### Results for point defects in crystals that contain copper: substitution energy, distance to the site's neighbours and change in volume per atom

This table lists the substitution energy, distance to the site's neighbours and change in volume per atom of 7 point defects in crystals that contain copper, calculated with PBEsol in GPAW.

```
crystal     crystal structure                                                              defect  substitution energy (eV)  mean distance to neighbours (Å)  change in volume (%)
InCuF4                   C2/m                                          Ti-doped, cell of 30 atoms                    -3.165                           1.9398                  -1.4
VCu3Se4                 P-43m                                          Co-doped, cell of 32 atoms                     0.463                           2.3125                  -0.6
Cu2ZnSnS4                 I-4                                          Cd-doped, cell of 32 atoms                     0.483                           2.4934                   1.6
AlCuRu           half-Heusler                                          Sn-doped, cell of 24 atoms                     0.400                           2.5019                   1.7
Cu2HgSiSe4                I-4                                          In-doped, cell of 32 atoms                    -0.075                           2.5804                   1.9
Al2Cu                   P-3m1  Au-doped, +2% biaxial strain in the (0001) plane, cell of 27 atoms                    -0.563                           2.7805                   0.7
Ga2Cu                  P4/mmm                                          Pb-doped, cell of 24 atoms                     0.943                           2.8482                   3.7
```

Among these, Pb-doped Ga2Cu has the largest distance to the site's neighbours (2.8482 Å) and Ti-doped InCuF4 has the smallest distance to the site's neighbours (1.9398 Å). In most cases, the crystals with a larger change in volume per atom also show a larger distance to the site's neighbours. Sn-doped AlCuRu and Au-doped Al2Cu go against the trend. With 1.7 % against 0.7 %, Sn-doped AlCuRu has the larger change in volume per atom, yet its distance to the site's neighbours of 2.5019 Å is smaller than the 2.7805 Å of Au-doped Al2Cu.